# Crystals of space group P-1: density and mean nearest-neighbour distance

I ran PET-OMat-S calculations in UPET for 8 crystals of space group P-1. The table gives the resulting density and mean nearest-neighbour distance for each of them.

```
crystal	density (g/cm³)	mean nearest-neighbour distance (Å)
Li9Al4	1.32	2.69
Mn4Al11	4.07	2.46
NaTaH3O	5.27	1.95
AlCu	5.38	2.46
NaVH3O	2.35	1.86
NaNbH3O	3.15	1.97
Mg2ZnCoF8	3.82	2.02
Sc6Al3GaIn2N12	5.19	2.17
```

The mean nearest-neighbour distance ranges from 1.86 Å for NaVH3O up to 2.69 Å for Li9Al4. Sorting the table by density does not bring the mean nearest-neighbour distance values into any recognizable order. I expected a steady trend along NaVH3O 1.86 Å, NaNbH3O 1.97 Å, NaTaH3O 1.95 Å, a series in which just one element moves down a group, but the mean nearest-neighbour distance changes direction.